### Calculated band gaps for crystals of space group Cm

This table lists the band gaps of 8 crystals of space group Cm, calculated with HSEsol in the unnamed plane-wave code. The crystal structures were relaxed beforehand with PBEsol. Mean atomic masses are derived from the formulas and do not depend on the calculations.

| crystal | band gap (eV) | mean atomic mass (u) |
|---|---|---|
| AlGa2BN4 | 4.1 | 29.2 |
| Al3GaSbAs2P | 1.4 | 56.7 |
| Y3ScGa2N6 | 2.8 | 44.6 |
| GaInO3 | 2.7 | 46.5 |
| AlGaO3 | 4.9 | 28.9 |
| Sc3Al2InN6 | 2.3 | 32.3 |
| AlGa3SbAs2P | 1.1 | 67.3 |
| Mg2Zn3CdO6 | 2.7 | 37.8 |

Values of the band gap lie between 1.1 eV, for AlGa3SbAs2P, and 4.9 eV, for AlGaO3. The band gap and the mean atomic mass broadly move in opposite directions: where the band gap is larger, the mean atomic mass is usually lower. The tendency does not hold for Y3ScGa2N6 and Sc3Al2InN6. Although the band gap of Y3ScGa2N6 is larger (2.8 eV compared with 2.3 eV), its mean atomic mass, 44.6 u, is higher than that of Sc3Al2InN6, 32.3 u. For the 3 crystals that contain oxygen, the band gap averages 3.4 eV. The other crystals average 2.3 eV.